## Density of states near the Fermi level and maximum atomic spin moment of crystals of space group P4/mmm

Collected here are 6 crystals of space group P4/mmm together with their density of states near the Fermi level and maximum atomic spin moment, as calculated in FLEUR with WC. The geometries were taken from an earlier relaxation with LDA, a method different from the one used here. The mean atomic mass needs no calculation of the crystal, since it follows from the formula alone.

\begin{tabular}{lrrr}
\hline
crystal & DOS within 0.2 eV of the Fermi level (states/eV per atom) & max. spin moment of an atom (μB) & mean atomic mass (u) \\
\hline
Mn6ZnAgN2 & 0.8 & 2.78 & 53 \\
Fe2CoNi & 1.4 & 1.95 & 57 \\
MnRh & 1.0 & 1.21 & 79 \\
In2CoNi & 0.6 & 0.57 & 87 \\
PtRu7 & 2.0 & 0.00 & 113 \\
HfTa2Fe & 0.8 & 0.80 & 149 \\
\hline
\end{tabular}

Crystals with a larger maximum atomic spin moment tend to have a lower mean atomic mass. Not every pair fits, however. Compared with In2CoNi, HfTa2Fe has the larger maximum atomic spin moment, 0.80 μB against 0.57 μB, and still its mean atomic mass of 149 u is higher than the 87 u of In2CoNi.